Using r2SCAN in VASP, I worked out the density, mean nearest-neighbour distance and formation energy for 10 crystals that contain hafnium, and these calculated values make up the table below. It should be said that the mean atomic mass is taken from the formula and is not an output of the calculations.

\begin{tabular}{lrrrr}
\hline
crystal & density (g/cm³) & mean nearest-neighbour distance (Å) & formation energy (eV/atom) & mean atomic mass (u) \\
\hline
MgHfTiPbO6 (F-43m) & 7.303 & 2.12 & -2.756 & 55.4 \\
Zr3Hf3Al6C10 (P3m1) & 6.862 & 2.13 & -0.777 & 49.6 \\
Hf5NbC6 (C2/m) & 11.988 & 2.29 & -1.119 & 88.1 \\
HfSiGe2O8 (Cmmm) & 6.828 & 1.86 & -2.538 & 40.0 \\
Hf3As4 (I-43d) & 10.450 & 2.75 & -0.911 & 119.3 \\
HfSnTe2S2 (Imma) & 6.073 & 2.67 & -0.748 & 102.8 \\
ZrHf3Si4 (Cmc2\_1) & 8.985 & 2.58 & -0.886 & 92.4 \\
Zr2HfTiS8 (C222) & 4.003 & 2.47 & -1.605 & 55.4 \\
HfTiSiGe (Pm) & 8.266 & 2.57 & -0.742 & 81.8 \\
Y4HfGe3O14 (R-3m) & 6.372 & 1.99 & -3.165 & 44.4 \\
\hline
\end{tabular}

Looking at the mean nearest-neighbour distance, the two ends of the range are Hf3As4 at 2.75 Å and HfSiGe2O8 at 1.86 Å. Crystals whose mean atomic mass is higher mostly turn out to have a larger mean nearest-neighbour distance as well. MgHfTiPbO6 and Zr3Hf3Al6C10 are a case where the tendency fails, since MgHfTiPbO6 has the higher mean atomic mass (55.4 u compared with 49.6 u) but a mean nearest-neighbour distance that is smaller (2.12 Å compared with 2.13 Å).